# Formation energy and maximum atomic spin moment across a set of crystals of space group R-3m that contain fluorine

We calculated the formation energy and maximum atomic spin moment of 7 crystals of space group R-3m that contain fluorine with r2SCAN, running the calculations in VASP. The table gathers the results. The mean atomic mass was not calculated in the usual sense. You can get it from the formula alone.

| crystal | formation energy (eV/atom) | mean atomic mass (u) | max. spin moment of an atom (μB) |
|---|---|---|---|
| Cs4CdNi3F12 | -2.6459 | 52.4 | 1.748 |
| Cs4MnNi3F12 | -2.7084 | 49.5 | 4.642 |
| SrCoF6 | -2.7606 | 32.6 | 3.461 |
| BaCoF6 | -2.8027 | 38.8 | 3.462 |
| Cs4Ni3HgF12 | -2.5151 | 56.8 | 1.734 |
| MnTl4SnF12 | -2.4481 | 67.7 | 2.767 |
| CaCoF6 | -2.6728 | 26.6 | 3.455 |

Sort the rows by formation energy and the maximum atomic spin moment mostly drops as you go, so a higher formation energy usually means a smaller maximum atomic spin moment. Not every pair follows this rule. Cs4MnNi3F12 has a higher formation energy than SrCoF6 (-2.7084 eV/atom against -2.7606 eV/atom), yet its maximum atomic spin moment is larger: 4.642 μB against 3.461 μB. In CaCoF6 3.455 μB, SrCoF6 3.461 μB, BaCoF6 3.462 μB, a single element is replaced by the next one down its group each time, and the maximum atomic spin moment goes up with each replacement. Scanning the maximum atomic spin moment column, you will find the largest value for Cs4MnNi3F12, at 4.642 μB, and the smallest for Cs4Ni3HgF12, at 1.734 μB.